### Table of maximum atomic spin moment and work function for films that contain cobalt

The table lists the calculated maximum atomic spin moment and work function of 10 films that contain cobalt, obtained with LDA in VASP 6.6.1. All structures are those obtained by prior relaxation with PBEsol.

```json
[
  {"crystal": "Fe2CoNi(110)", "crystal structure": "P4/mmm", "film": "6.1 Å", "max. spin moment of an atom (μB)": 2.8, "work function (eV)": 5.17},
  {"crystal": "Co2C(100)", "crystal structure": "Pnnm", "film": "4.3 Å", "max. spin moment of an atom (μB)": 0.8, "work function (eV)": 5.09},
  {"crystal": "CoPt(11-20)", "crystal structure": "WC type", "film": "6.7 Å", "max. spin moment of an atom (μB)": 1.9, "work function (eV)": 5.27},
  {"crystal": "FeCoRu(010)", "crystal structure": "–", "film": "8 Å, Ru at the surface", "max. spin moment of an atom (μB)": 2.2, "work function (eV)": 5.39},
  {"crystal": "CoCu2(001)", "crystal structure": "I4/mmm", "film": "22.0 Å", "max. spin moment of an atom (μB)": 1.5, "work function (eV)": 4.99},
  {"crystal": "Al2CoAg(110)", "crystal structure": "P4/mmm", "film": "8.0 Å", "max. spin moment of an atom (μB)": 0.0, "work function (eV)": 4.95},
  {"crystal": "CoNi(110)", "crystal structure": "P4/mmm", "film": "8.6 Å", "max. spin moment of an atom (μB)": 1.8, "work function (eV)": 5.18},
  {"crystal": "FeCo(010)", "crystal structure": "Cmmm", "film": "8.0 Å", "max. spin moment of an atom (μB)": 2.7, "work function (eV)": 5.27},
  {"crystal": "SrCo2P2(101)", "crystal structure": "I4/mmm", "film": "3.5 Å", "max. spin moment of an atom (μB)": 0.6, "work function (eV)": 4.79},
  {"crystal": "CoRh(10-11)", "crystal structure": "R-3m", "film": "9.0 Å", "max. spin moment of an atom (μB)": 1.7, "work function (eV)": 5.17}
]
```

Al2CoAg(110) has the smallest maximum atomic spin moment (0.0 μB), and Fe2CoNi(110) the largest (2.8 μB). A larger work function tends to go with a larger maximum atomic spin moment. CoPt(11-20) departs from this: its work function is larger than that of Fe2CoNi(110) (5.27 eV against 5.17 eV), yet its maximum atomic spin moment is smaller (1.9 μB against 2.8 μB). Averaged over the 3 crystals that contain iron, the maximum atomic spin moment is 2.6 μB, compared with 1.2 μB for the rest.